## Results for crystals that contain silver, mean nearest-neighbour distance, minimum optical phonon frequency and formation energy

Here are mean nearest-neighbour distance, minimum optical phonon frequency and formation energy for 15 crystals that contain silver. Every value was calculated with SevenNet-l3i5, using SevenNet 0.13.0.

```
crystal              mean nearest-neighbour distance (Å)  min. optical phonon at Γ (cm⁻¹)  formation energy (eV/atom)
YAgSO (P3m1)                                       2.241                           -88.45                       -1.47
Ag3NO4 (P-43n)                                     1.779                           -72.60                        0.04
Mg3Ag2P2Se (P4/mmm)                                2.695                           -48.92                       -0.46
Ag2Sn2C3 (R3m)                                     2.189                           -42.56                        1.11
NiCu2Ag3Bi2 (R3m)                                  2.750                           -29.41                        0.16
ErYAg6 (R-3m)                                      2.979                            18.78                       -0.23
AlAgTeS (R3m)                                      2.677                            41.87                       -0.37
Ag2PdSn (Pm)                                       2.877                            44.65                       -0.20
Ag3Pd3Sn2 (Pmm2)                                   2.831                            47.38                       -0.29
AlAg (P-3m1)                                       2.748                            47.99                       -0.03
NiCuAgSn (Pmn2_1)                                  2.625                            58.18                       -0.02
TaAgRu2 (Heusler)                                  2.747                            68.94                        0.01
InCuAgPt (Pmmm)                                    2.806                            72.01                       -0.17
AgMo (WC type)                                     2.783                            75.74                        0.56
AgGeF6 (P-1)                                       1.870                            82.82                       -1.97
```

Comparing minimum optical phonon frequency with formation energy across the table, I don't see a clear pattern. For AgGeF6 the formation energy is -1.97 eV/atom, the lowest in the set, whereas Ag2Sn2C3 reaches 1.11 eV/atom, the highest.

If you see a negative value among the phonon frequencies, it stands for an imaginary frequency. So the structure in this form is not stable. Some of the crystals listed exist only on paper, and calculations of this kind do not settle whether all of them can be made.